The table lists bulk modulus, mean nearest-neighbour distance, effective electron mass and Young's modulus for 6 crystals that contain sodium, calculated with AM05 in SIESTA 5.4.2.

| crystal | structure | bulk modulus (GPa) | mean nearest-neighbour distance (Å) | electron mass (mₑ) | Young's modulus (GPa) |
|---|---|---|---|---|---|
| NaLiHgTe2 | P-4m2 | 33.4 | 2.896 | 0.078 | 29.0 |
| RbNa3F4 | Pm-3m | 38.8 | 2.536 | 0.544 | 57.5 |
| Na3Li2Cl5 | C2/m | 24.8 | 2.682 | 0.412 | 39.4 |
| Rb3NaF4 | Pm-3m | 27.6 | 2.745 | 0.535 | 37.6 |
| Na2Cd3Te4 | P-43m | 30.1 | 2.893 | 0.107 | 22.5 |
| Na2NiO2 | I4/mmm | 31.5 | 1.954 | 2.405 | 22.4 |

The largest value of effective electron mass is found for Na2NiO2, the smallest for NaLiHgTe2. The two values are 2.405 mₑ and 0.078 mₑ. In general, where the mean nearest-neighbour distance is larger, the effective electron mass is smaller. The tendency does not hold for Rb3NaF4 compared with Na3Li2Cl5. Although the mean nearest-neighbour distance of Rb3NaF4 is larger (2.745 Å against 2.682 Å), its effective electron mass, 0.535 mₑ, is larger than the 0.412 mₑ of Na3Li2Cl5.